# Crystals of space group C2/c that contain boron: lattice parameter c and mean nearest-neighbour distance

This table covers 6 crystals of space group C2/c that contain boron. The lattice parameter c and mean nearest-neighbour distance shown for each were calculated with PBE, with VASP as the code.

```
crystal  c (Å)  mean nearest-neighbour distance (Å)
Li4B2O5  6.330                               1.5857
Ni4B3    7.847                               1.9870
Fe4B3    7.623                               1.9671
Co4B3    7.647                               1.9628
NaMgBO3  5.580                               1.6960
Na4B2O5  6.410                               1.7370
```

For the mean nearest-neighbour distance, the range runs from 1.5857 Å for Li4B2O5 up to 1.9870 Å for Ni4B3. There is a tendency for a larger mean nearest-neighbour distance to come with a larger lattice parameter c, with some exceptions. One exception is Fe4B3 compared with Co4B3: Fe4B3 has the larger mean nearest-neighbour distance of the two (1.9671 Å against 1.9628 Å), yet its lattice parameter c is smaller (7.623 Å against 7.647 Å).